Calculations with PBE in GPAW gave the maximum shift of a host atom, defect formation energy and outward shift of the neighbours of 7 point defects in crystals that contain magnesium shown in the table.

\begin{tabular}{lrrrrr}
\hline
crystal & crystal structure & defect & max. shift of a host atom (Å) & defect formation energy (eV) & mean outward shift of neighbours (Å) \\
\hline
Mg2ZnO3 & P-3m1 & Mg-on-Zn antisite, cell of 24 atoms & 0.02 & -2.8 & 0.0 \\
MgZn3O4 & Pm-3m & Mg-on-Zn antisite, cell of 32 atoms & 0.02 & -2.8 & 0.0 \\
MgZrCu2C2 & P4/mmm & Cu vacancy, cell of 23 atoms & 0.09 & 1.7 & 0.0 \\
Mg2SiGeN4 & Pc & Ge-on-Si antisite, cell of 32 atoms & 0.11 & 2.4 & 0.1 \\
LiMgH3 & R3c & Mg-on-Li antisite, cell of 70 atoms & 0.11 & 2.2 & 0.0 \\
MgCuAs & P4/nmm & As vacancy, cell of 23 atoms & 0.13 & 1.9 & -0.1 \\
MgCd3Te4 & P3m1 & Te vacancy (site 2 of 4), cell of 31 atoms & 1.38 & 2.4 & -0.1 \\
\hline
\end{tabular}

Defect formation energy and maximum shift of a host atom tend to rise together across the table. The Ge-on-Si antisite in Mg2SiGeN4 departs from the tendency relative to the As vacancy in MgCuAs: defect formation energy 2.4 eV against 1.9 eV, maximum shift of a host atom 0.11 Å against 0.13 Å. Its maximum shift of a host atom is thus smaller although its defect formation energy is higher.